Every value in the table below is a calculated one: GPAW was used with HSE06@PBE to obtain the maximum atomic spin moment and gap between filled and empty levels of 13 point defects in crystals that contain oxygen. Before these calculations, the structures had been relaxed with another method, PBEsol.

| crystal | crystal structure | defect | max. spin moment of an atom (μB) | gap between filled and empty levels (eV) |
|---|---|---|---|---|
| GaNO4 | I-4 | Cd-doped, cell of 24 atoms | 0.083 | 0.5 |
| BPO4 | I-4 | P vacancy, cell of 29 atoms | 0.118 | 1.8 |
| RbAuO | I4/mmm | 25% F | 0.169 | 1.1 |
| Ga2O3 | C2/m | 8.33% Hg | 0.177 | 0.8 |
| Li3AsO4 | Pmn2_1 | F-doped, cell of 32 atoms | 0.224 | 2.0 |
| GaPO4 | I-4 | P interstitial, cell of 31 atoms | 0.228 | 2.2 |
| Ta2O5 | Cmmm | N-doped, cell of 28 atoms | 0.265 | 2.1 |
| AlPO4 | I-4 | Sn-doped, cell of 30 atoms | 0.267 | 1.4 |
| Si3Bi2O9 | P6_3/m | Hf-doped, cell of 28 atoms | 0.275 | 1.3 |
| SiGeO4 | Cmmm | N-doped, cell of 24 atoms | 0.284 | 2.5 |
| AlGaO3 | P2_1 | 5.56% N | 0.288 | 3.0 |
| HfSiSn2O8 | Cmmm | N-doped, cell of 24 atoms | 0.292 | 3.0 |
| GeO2 | P4_2/mnm | N-doped, cell of 24 atoms | 0.301 | 2.7 |

The maximum atomic spin moment is largest for N-doped GeO2 (0.301 μB) and smallest for Cd-doped GaNO4 (0.083 μB). If you sort the table by maximum atomic spin moment, you will find that a larger maximum atomic spin moment generally means a larger gap between filled and empty levels.

Not every pair follows this pattern. Compare Hf-doped Si3Bi2O9 and F-doped Li3AsO4: Hf-doped Si3Bi2O9 has the larger maximum atomic spin moment, 0.275 μB to 0.224 μB, and still its gap between filled and empty levels, 1.3 eV, is smaller than the 2.0 eV of F-doped Li3AsO4. It helps to split the table in two. Of the crystals, 3 contain silicon, and their mean maximum atomic spin moment is 0.284 μB, whereas the other crystals have a mean of 0.212 μB.